### Crystals that contain arsenic compared by density, formation energy and volume per atom

Below are 8 crystals that contain arsenic with their density, formation energy and volume per atom, as calculated using UPET 0.3.1 with PET-OMAD-S. Mean atomic mass in the table comes from the chemical formula, not from the calculations.

| crystal | density (g/cm³) | formation energy (eV/atom) | volume per atom (Å³) | mean atomic mass (u) |
|---|---|---|---|---|
| Al6AsP5 (R3) | 2.600 | -0.5402 | 20.8 | 32.64 |
| AlGa3As3P (Cm) | 4.623 | -0.3613 | 22.1 | 61.49 |
| Al2GaIn2As5 (R3m) | 4.843 | -0.2890 | 25.0 | 72.79 |
| AlGa2InSbAs3 (Cm) | 5.112 | -0.2476 | 25.5 | 78.47 |
| AlB3As2N2 (P3m1) | 4.446 | -0.2144 | 11.1 | 29.66 |
| Al8Sb7As (Fmm2) | 4.198 | -0.1499 | 28.3 | 71.44 |
| Zn2SnPbSb2As2 (P1) | 6.183 | 0.0187 | 28.5 | 106.25 |
| SbAs (CsCl type) | 7.453 | 0.2665 | 21.9 | 98.34 |

Volume per atom ranges from 11.1 Å³ for AlB3As2N2 up to 28.5 Å³ for Zn2SnPbSb2As2. Mean atomic mass and volume per atom tend to rise together here, with some exceptions. Against the tendency, SbAs shows a higher mean atomic mass than Al8Sb7As (98.34 u vs. 71.44 u), while its volume per atom is smaller (21.9 Å³ vs. 28.3 Å³). Averaged over the 4 crystals that contain antimony, the volume per atom is 26.1 Å³, against 19.8 Å³ for the rest.